# Crystals of three elements and their band gaps

Below are 10 crystals of three elements with their band gaps. The values come from calculations with r2SCAN, run in the unnamed plane-wave code. The column for mean atomic mass follows directly from each formula.

| crystal | band gap (eV) | mean atomic mass (u) |
|---|---|---|
| GeSb2Te4 (R3m) | 0.42 | 118 |
| Sc3ReBi (Pm-3m) | 0.00 | 106 |
| EuCd2P2 (P-3m1) | 0.05 | 88 |
| LaNi2Ge2 (I4/mmm) | 0.00 | 80 |
| K2TeBr6 (Fm-3m) | 2.13 | 76 |
| Ca2TeSe (P4/mmm) | 2.15 | 72 |
| ZrBrCl3 (R3m) | 4.55 | 55 |
| Ba2TiO4 (P4/mmm) | 2.41 | 55 |
| Na2CO3 (P6_3/mmc) | 3.98 | 18 |
| LiBH4 (Ama2) | 5.95 | 4 |

The band gap and the mean atomic mass tend to move in opposite directions. A larger band gap mostly goes with a lower mean atomic mass. The tendency does not hold for GeSb2Te4 and LaNi2Ge2. The band gap of GeSb2Te4 is larger (0.42 eV, against 0.00 eV for LaNi2Ge2). Its mean atomic mass is higher (118 u, against 80 u).